For 6 crystals of space group Pmm2 that contain selenium, the density and lattice parameter a below were calculated with rev-vdW-DF2 in CP2K. Mean atomic mass comes from the formula, not from the calculations.

```json
[
  {"crystal": "Zn2CdHgTe2Se2", "density (g/cm³)": 6.01, "a (Å)": 4.333, "mean atomic mass (u)": 107.11},
  {"crystal": "Hf3WSe8", "density (g/cm³)": 7.79, "a (Å)": 3.559, "mean atomic mass (u)": 112.59},
  {"crystal": "ZnHgTeSe", "density (g/cm³)": 6.59, "a (Å)": 4.342, "mean atomic mass (u)": 118.14},
  {"crystal": "Cd2Sn2Te3Se", "density (g/cm³)": 6.40, "a (Å)": 4.370, "mean atomic mass (u)": 115.50},
  {"crystal": "Nb2WMoSe8", "density (g/cm³)": 7.01, "a (Å)": 3.393, "mean atomic mass (u)": 91.45},
  {"crystal": "W3MoSe8", "density (g/cm³)": 8.42, "a (Å)": 3.318, "mean atomic mass (u)": 106.60}
]
```

- The largest lattice parameter a belongs to Cd2Sn2Te3Se, the smallest to W3MoSe8.
- Crystals with a higher mean atomic mass mostly have a larger lattice parameter a.
- Compare Hf3WSe8 and Zn2CdHgTe2Se2: the mean atomic mass is 112.59 u against 107.11 u, the lattice parameter a 3.559 Å against 4.333 Å, so Hf3WSe8 combines a higher mean atomic mass with a lattice parameter a that is smaller.
- The lattice parameter a averages 4.348 Å over the 3 crystals that contain tellurium and 3.423 Å over all others.